This table lists the densities of states near the Fermi level of 9 crystals that contain silicon, as calculated with LDA in GPAW. Structures used here come from an earlier relaxation with PBE. Unlike the other columns, the mean atomic mass comes directly from the formula.

```
crystal,DOS within 0.2 eV of the Fermi level (states/eV per atom),mean atomic mass (u)
Si5GeC2 (Cm),0.251,30
Si3GeC2 (I-4m2),0.200,30
Co5Si3Ge2 (P4/mmm),0.831,52
Ti2TaVSi4 (Pmm2),0.538,55
HfTiSi4 (Amm2),0.241,56
SiSn (P2/c),0.450,73
ZrSiTe (P4/nmm),0.254,82
Pd3PtSi2Ge2 (Pm),0.302,89
HfSi (Pnma),0.226,103
```

For this set of crystals, density of states near the Fermi level and mean atomic mass vary without any clear connection.